### Calculated work function and mean nearest-neighbour distance: films with (010) faces

What the table holds is the work function and mean nearest-neighbour distance of 9 films with (010) faces, and every value comes from an LDA calculation run in CP2K.

```
crystal	crystal structure	film	work function (eV)	mean nearest-neighbour distance (Å)
MgZn2CdO4(010)	Amm2	11.8 Å	5.777	1.93
Ag3NO3(010)	–	9 Å, N at the surface	5.867	2.00
Ti5Cu2Si3(010)	–	9 Å, Cu at the surface	4.172	2.43
TiSi2(010)	Fddd	8.3 Å	4.738	2.48
Al3Ni(010)	C2/m	5.6 Å	4.408	2.49
ZrGe(010)	Pnma	7.9 Å	3.785	2.60
Al4Cu(010)	Immm	7.7 Å	4.548	2.61
ZrTe(010)	Pnma	7.5 Å	4.083	2.79
La3Pb7(010)	Cmmm	13.0 Å	3.547	3.30
```

If we look down the work function column, Ag3NO3(010) has the largest work function, 5.867 eV, while La3Pb7(010) has the smallest work function, 3.547 eV. There's a trend here: go to a larger work function and the mean nearest-neighbour distance tends to be smaller. One exception is Al4Cu(010) against Ti5Cu2Si3(010): Al4Cu(010) has the larger work function (4.548 eV against 4.172 eV), yet its mean nearest-neighbour distance is larger, 2.61 Å against 2.43 Å.